**Table of band gap and mean nearest-neighbour distance for sheets that contain scandium**

Listed below are the band gap and mean nearest-neighbour distance of 9 sheets that contain scandium, each computed at the rVV10 level with the unnamed code.

```
crystal,form,band gap (eV),mean nearest-neighbour distance (Å)
ScGe2SbS5,"turned 180°, S over S",0.00,2.672
Sc2GeTe2Se2,single layer,0.00,2.764
Sc2GeTe3Se,single layer,0.00,2.828
ScSbTe2Se,3 layers,0.00,2.892
ScInTe3,2 layers,0.40,2.858
Sc4Te5Se,2 layers,0.41,2.824
ScBiSb2Te6,2 layers,0.45,3.001
Sc2TeSe2,3 layers,1.01,2.725
ScSiSe3,4 layers,1.23,2.403
```

The data gave no indication that the band gap and the mean nearest-neighbour distance were related. Grouping the crystals showed that the 3 that contain germanium had an average band gap of 0.00 eV, while the remaining ones had an average of 0.58 eV.